I've put the change in volume per atom, density of states near the Fermi level and distance to the site's neighbours of 10 point defects in crystals that contain selenium into the table below. The figures come from r2SCAN+rVV10 calculations run in VASP.

\begin{tabular}{lrrrrr}
\hline
crystal & crystal structure & defect & change in volume (\%) & DOS within 0.4 eV of the Fermi level (states/eV per atom) & mean distance to neighbours (Å) \\
\hline
NbW3Se8 & Pmm2 & 6.25\% P & -0.906 & 0.38 & 2.4077 \\
TaSe2 & CdI2 type & 25\% P, −3\% biaxial strain in the (0001) plane & -3.961 & 0.39 & 2.4488 \\
TaWMo2Se8 & P-6m2 & Cr-doped, cell of 36 atoms & -0.531 & 0.21 & 2.4587 \\
Nb2WMoSe8 & Pmm2 & Cl-doped, cell of 24 atoms & -0.583 & 0.29 & 2.5764 \\
PtSe2 & CdI2 type & 16.7\% Mg & -2.237 & 0.30 & 2.6555 \\
ReMoSeS3 & Pm & 16.7\% Cl & 1.891 & 0.41 & 2.7200 \\
Ti4Te3Se3S2 & P3m1 & 25\% Sb & 4.125 & 0.50 & 2.7311 \\
PdSe & NiAs type & Au-doped, cell of 36 atoms & 0.830 & 0.52 & 2.7500 \\
NbMoSe3S & P3m1 & In-doped, cell of 36 atoms & 2.304 & 0.52 & 2.7535 \\
TiMoTe2Se2 & P3m1 & 25\% I & 0.371 & 0.59 & 2.8280 \\
\hline
\end{tabular}

- In most cases a larger distance to the site's neighbours goes with a higher density of states near the Fermi level, although there are exceptions.
- The trend breaks down for Cr-doped TaWMo2Se8 and NbW3Se8 with 6.25% P. Although Cr-doped TaWMo2Se8 has the larger distance to the site's neighbours of the two (2.4587 Å and 2.4077 Å), its density of states near the Fermi level is lower than that of NbW3Se8 with 6.25% P (0.21 states/eV per atom and 0.38 states/eV per atom).
- Split the table into the 3 crystals that contain tungsten and the rest, and the mean density of states near the Fermi level is 0.29 states/eV per atom in the first group and 0.46 states/eV per atom in the second.